The following table gives formation energy, mean nearest-neighbour distance and density for 21 crystals that contain copper. The values were obtained from LDA calculations performed with CP2K.

```
crystal	formation energy (eV/atom)	mean nearest-neighbour distance (Å)	density (g/cm³)
ZrCuSiAs (P4/nmm)	-0.697	2.55	6.9
AlGaCu2O4 (P2/m)	-1.929	1.86	5.9
CdCu5O6 (Cm)	-0.645	1.93	6.4
LaNi2Cu3 (Cmmm)	-0.195	2.49	8.8
KYCu2O4 (Amm2)	-1.755	1.97	5.2
GaCuO2 (Pna2_1)	-1.365	1.88	6.1
Al2NiCu (P4/mmm)	-0.486	2.47	6.2
NiCu (WC type)	0.033	2.44	9.6
Al2CuAg (P4mm)	-0.049	2.63	6.4
Y2ScCu3O6 (C2/m)	-2.607	1.90	5.1
CuBiSe2 (R3m)	-0.040	2.50	7.0
CuSn4 (Ccce)	0.076	2.74	7.9
NiCu (R-3m)	0.018	2.45	9.7
NiCu2Hg (P4/mmm)	0.061	2.60	12.5
CuSb4 (Ccce)	0.170	2.66	7.6
GaCuS2 (Pmn2_1)	-0.378	2.36	5.4
Al4Cu (Ccce)	-0.014	2.42	3.5
Cu2HgSiTe4 (Ama2)	-0.046	2.57	6.6
NiCu2Ag3Sn2 (Pmm2)	0.070	2.68	10.0
Ga5CuSe8 (P-42m)	-0.541	2.39	5.5
CuAgHgSnSe4 (I-4)	-0.219	2.45	6.7
```

Among the crystals listed, CuSn4 has the largest mean nearest-neighbour distance (2.74 Å) and AlGaCu2O4 the smallest (1.86 Å). In general, the mean nearest-neighbour distance is larger where the formation energy is higher, although the trend is not strict. The tendency does not hold for Al4Cu compared with ZrCuSiAs. Although the formation energy of Al4Cu is higher, -0.014 eV/atom as opposed to -0.697 eV/atom, its mean nearest-neighbour distance of 2.42 Å is smaller than the 2.55 Å of ZrCuSiAs. The comparison of NiCu (WC type) with Al2CuAg yields a further exception. Of the two, NiCu (WC type) has the higher formation energy, 0.033 eV/atom as opposed to -0.049 eV/atom. Its mean nearest-neighbour distance, however, is smaller: 2.44 Å for NiCu (WC type) against 2.63 Å for Al2CuAg.